# Films that contain magnesium: calculated minimum direct gap and surface energy

Gathered in the table are 13 films that contain magnesium, together with their minimum direct gap and surface energy as calculated with VASP using PBEsol.

| crystal | crystal structure | film | minimum direct gap (eV) | surface energy (J/m²) |
|---|---|---|---|---|
| MgHg2Te2S(11-20) | P3m1 | 4.5 Å | 1.7 | 0.179 |
| Mg2Zn3Te5(010) | R3m | 4.4 Å | 2.6 | 0.277 |
| Mg3Hg2SeS4(11-20) | R3m | 6.2 Å | 1.7 | 0.443 |
| Mg2Cd2HgS5(11-20) | R3m | 8.2 Å | 1.8 | 0.451 |
| MgZn2CdS4(010) | Cm | 9.8 Å | 2.4 | 0.458 |
| KMgAs(11-20) | P6_3mc | 6.7 Å | 0.7 | 0.460 |
| MgTiBi2O6(11-20) | R-3 | 5.6 Å | 3.3 | 0.461 |
| Mg2Sn(111) | antifluorite | 15.6 Å | 0.9 | 0.513 |
| Mg3Se2S(100) | I-4m2 | 8.3 Å | 2.8 | 0.530 |
| Mg3P2(11-20) | P-3m1 | 12.4 Å | 0.9 | 0.957 |
| MgZn2O3(010) | Imm2 | 19.4 Å | 1.5 | 1.073 |
| MgZnO2(10-10) | R-3m | 4.3 Å | 0.9 | 1.985 |
| Mg4ZnO5(110) | C2/m | 11.3 Å | 1.9 | 2.405 |

Knowing the minimum direct gap of a crystal in this set says little about its surface energy, since the two vary without any evident pattern.